**Calculated surface energy and mean nearest-neighbour distance for films with (100) faces**

Calculations with PET-MAD-S 1.6, run in UPET 0.3.1, gave the surface energy and mean nearest-neighbour distance of 8 films with (100) faces, which are listed in the table.

```
crystal,crystal structure,film,surface energy (J/m²),mean nearest-neighbour distance (Å)
TiAu4(100),I4/m,6.5 Å,1.62,2.76
SiO2(100),rutile,8.5 Å,1.28,1.73
GeSnO4(100),Cmmm,6.5 Å,1.10,1.89
TiMoSi2(100),Pmn2_1,4.0 Å,1.98,2.50
AlBN2(100),Pmn2_1,9.9 Å,0.87,1.61
LaPd2Si2(100),I4/mmm,4.3 Å,1.39,2.52
TaNbP2(100),Imm2,6.7 Å,2.73,2.46
Mg4ZnS5(100),C2/m,10.6 Å,1.26,2.40
```

The largest mean nearest-neighbour distance in the table was found for TiAu4(100) (2.76 Å), the smallest mean nearest-neighbour distance for AlBN2(100) (1.61 Å). Across the table, the surface energy was generally higher for crystals whose mean nearest-neighbour distance was larger.

TiAu4(100) did not follow this tendency. Its mean nearest-neighbour distance was larger than that of TaNbP2(100) (2.76 Å against 2.46 Å), yet its surface energy was lower, at 1.62 J/m² against 2.73 J/m². With a mean nearest-neighbour distance of 2.50 Å for TiMoSi2(100) and 2.46 Å for TaNbP2(100), the two crystals were close in mean nearest-neighbour distance, yet their surface energy came out clearly apart, at 1.98 J/m² and 2.73 J/m².